This page collects 15 crystals of space group P4/mmm together with their mean nearest-neighbour distance and density, which we calculated with SevenNet-0 using SevenNet 0.13.0. Note on the columns: the mean atomic mass follows from the formula alone and does not depend on the calculations.

| crystal | mean atomic mass (u) | mean nearest-neighbour distance (Å) | density (g/cm³) |
|---|---|---|---|
| Ta3WMo2 | 153.1 | 2.80 | 15.0 |
| SrHfZn2 | 99.2 | 3.01 | 7.1 |
| NbRu | 97.0 | 2.76 | 10.0 |
| Ge2Sn2TeSe3 | 93.4 | 2.97 | 5.9 |
| Ba2ZrPbO6 | 66.9 | 2.31 | 7.0 |
| SrHf2SnO6 | 65.9 | 2.24 | 7.7 |
| Ba4ScTa2SbO12 | 63.5 | 2.20 | 7.0 |
| Ru2SnPbO6 | 62.4 | 2.14 | 8.2 |
| Cd3BN3 | 55.7 | 1.91 | 6.6 |
| ZrTiSn2O6 | 47.3 | 2.16 | 5.8 |
| Mn6AlGaC2 | 45.0 | 2.06 | 6.7 |
| NbInGe2O6 | 44.9 | 2.14 | 5.4 |
| Na2TaNbO6 | 41.6 | 2.16 | 5.4 |
| ScV4N5 | 31.9 | 1.85 | 3.4 |
| ScAl2GaN4 | 28.1 | 2.02 | 4.8 |

Crystals with a larger mean nearest-neighbour distance mostly have a higher mean atomic mass as well, although the trend is not strict. Na2TaNbO6 and Cd3BN3 break the pattern: Na2TaNbO6 has the larger mean nearest-neighbour distance of the two (2.16 Å versus 1.91 Å), and still its mean atomic mass (41.6 u) is lower than that of Cd3BN3 (55.7 u). SrHfZn2 shows the largest mean nearest-neighbour distance in this set, 3.01 Å, and ScV4N5 the smallest, 1.85 Å. Ta3WMo2 and NbRu match closely in mean nearest-neighbour distance (2.80 Å versus 2.76 Å) but are well apart in mean atomic mass, where Ta3WMo2 has 153.1 u and NbRu has 97.0 u.

Whether all of these crystals can be made is not something these calculations can answer, and some of them exist only on paper.